For 11 crystals that contain selenium, the density, minimum direct gap and volume per atom were calculated with PBE+D3(BJ) in GPAW. The results are given in the following table.

| crystal | structure | density (g/cm³) | minimum direct gap (eV) | volume per atom (Å³) |
|---|---|---|---|---|
| W2SeS3 | P2_1/m | 8.33 | 1.3 | 18.04 |
| W2SeS3 | P2/m | 8.35 | 1.3 | 18.00 |
| WMo3Se7S | Cm | 7.54 | 1.2 | 19.39 |
| WTeSe | C2/m | 9.77 | 1.0 | 22.12 |
| NbSeSBr2 | C2/m | 4.99 | 0.9 | 24.19 |
| Ga4TeSe2S | P2/m | 4.90 | 0.8 | 25.25 |
| Ga4TeSe3 | Cm | 5.15 | 0.6 | 25.95 |
| InSbSe3 | R3m | 6.15 | 0.5 | 25.56 |
| ZrHfSe2S2 | C2/m | 5.89 | 0.3 | 23.09 |
| Bi3SbTe4Se2 | Cm | 7.58 | 0.3 | 31.02 |
| In8Te2Se5S | P3m1 | 5.50 | 0.2 | 30.20 |

The data indicate that minimum direct gap and volume per atom tend to move in opposite directions. A larger minimum direct gap is mostly accompanied by a smaller volume per atom. This does not hold for Ga4TeSe3 and ZrHfSe2S2. The minimum direct gap is 0.6 eV for Ga4TeSe3 and 0.3 eV for ZrHfSe2S2, whereas the volume per atom is 25.95 Å³ for Ga4TeSe3 and 23.09 Å³ for ZrHfSe2S2, so that the volume per atom of Ga4TeSe3 is larger. At 31.02 Å³, the volume per atom of Bi3SbTe4Se2 is the largest in this set. That of W2SeS3 (P2/m), at 18.00 Å³, is the smallest.